Point defects in crystals that contain niobium: change in volume per atom, distance to the site's neighbours and gap between filled and empty levels

I ran PBEsol calculations in the unnamed plane-wave code for 10 point defects in crystals that contain niobium. The table gives their change in volume per atom, distance to the site's neighbours and gap between filled and empty levels.

```
crystal,crystal structure,defect,change in volume (%),mean distance to neighbours (Å),gap between filled and empty levels (eV)
Li3NbS4,P-43m,16.7% Ga,5.4,2.6361,1.809
NbVO5,Cc,10% N,1.0,1.8280,0.466
NbN,I4_1md,"Ta-doped, cell of 36 atoms",0.0,2.2081,0.270
NbGaO4,C2/m,16.7% Zn,0.6,2.0463,0.141
NbSbO4,Pna2_1,25% Sn,0.0,2.1795,0.126
MgTaNbO6,P-42_1m,"Mo-doped, cell of 36 atoms",-0.5,1.9644,0.000
Ba3Nb2O8,R-3m,"Sn-doped, cell of 26 atoms",0.4,1.9535,0.000
TaNbP2,Imm2,"S-doped, cell of 36 atoms",-0.1,2.5134,0.000
K3NbO8,I-42m,16.7% Ca,-3.1,2.7518,0.000
Ca2Nb2O7,Fd-3m,"Mo-doped, cell of 44 atoms",-0.4,1.9390,0.000
```

The 7 crystals that contain oxygen have a mean gap between filled and empty levels of 0.105 eV. The others average 0.693 eV. Crystals with a larger change in volume per atom mostly have a larger gap between filled and empty levels as well. It is a tendency, not a strict rule. Compare Sn-doped Ba3Nb2O8 with Ta-doped NbN. Sn-doped Ba3Nb2O8 has the larger change in volume per atom of the two, 0.4 % against 0.0 %. Its gap between filled and empty levels is still smaller, 0.000 eV against 0.270 eV.